Mean nearest-neighbour distance and work function for sheets that contain selenium

Included here are 6 sheets that contain selenium, each with its mean nearest-neighbour distance and work function. The calculations were carried out in CP2K 2026.2 at the PBE level.

```
crystal   mean nearest-neighbour distance (Å)  work function (eV)
NbWSe2S2                                2.472                5.60
VWSe2S2                                 2.418                5.50
HfGeSe3S                                2.576                6.01
Ti2Se3S                                 2.506                5.50
HfTeSe                                  2.757                4.81
TaWSe2S2                                2.476                5.53
```

HfGeSe3S has the largest work function of all entries, at 6.01 eV. At the other end is HfTeSe, with 4.81 eV. The mean nearest-neighbour distance of a crystal here gives little indication of its work function.